Calculated values of density of states near the Fermi level and mean nearest-neighbour distance for films that contain platinum

The table collects the calculated density of states near the Fermi level and mean nearest-neighbour distance of 9 films that contain platinum, obtained with PBEsol as implemented in Quantum ESPRESSO.

```json
[
  {"crystal": "CoNiPt2(110)", "crystal structure": "Pmmm", "film": "8.6 Å", "DOS within 0.2 eV of the Fermi level (states/eV per atom)": 1.2, "mean nearest-neighbour distance (Å)": 2.557},
  {"crystal": "Au3Pt(010)", "crystal structure": "C2/m", "film": "4.3 Å", "DOS within 0.2 eV of the Fermi level (states/eV per atom)": 0.6, "mean nearest-neighbour distance (Å)": 2.748},
  {"crystal": "CoPt(001)", "crystal structure": "–", "film": "9 Å, Pt at the surface", "DOS within 0.2 eV of the Fermi level (states/eV per atom)": 1.2, "mean nearest-neighbour distance (Å)": 2.554},
  {"crystal": "PtRu2(110)", "crystal structure": "C2/m", "film": "5.2 Å", "DOS within 0.2 eV of the Fermi level (states/eV per atom)": 1.4, "mean nearest-neighbour distance (Å)": 2.511},
  {"crystal": "NiPtGe2(010)", "crystal structure": "Pmc2_1", "film": "6.0 Å", "DOS within 0.2 eV of the Fermi level (states/eV per atom)": 0.6, "mean nearest-neighbour distance (Å)": 2.389},
  {"crystal": "Ti2NiPtSi2(010)", "crystal structure": "P2_1/m", "film": "5.6 Å", "DOS within 0.2 eV of the Fermi level (states/eV per atom)": 1.0, "mean nearest-neighbour distance (Å)": 2.377},
  {"crystal": "Cu5Pt(100)", "crystal structure": "C2/m", "film": "20.9 Å", "DOS within 0.2 eV of the Fermi level (states/eV per atom)": 0.3, "mean nearest-neighbour distance (Å)": 2.498},
  {"crystal": "NiPt2(0001)", "crystal structure": "CdI2 type", "film": "12.9 Å", "DOS within 0.2 eV of the Fermi level (states/eV per atom)": 1.5, "mean nearest-neighbour distance (Å)": 2.575},
  {"crystal": "PdPt3Mo2(110)", "crystal structure": "Pmm2", "film": "4.5 Å", "DOS within 0.2 eV of the Fermi level (states/eV per atom)": 0.8, "mean nearest-neighbour distance (Å)": 2.578}
]
```

For the crystals considered here, mean nearest-neighbour distance and density of states near the Fermi level vary largely independently of each other.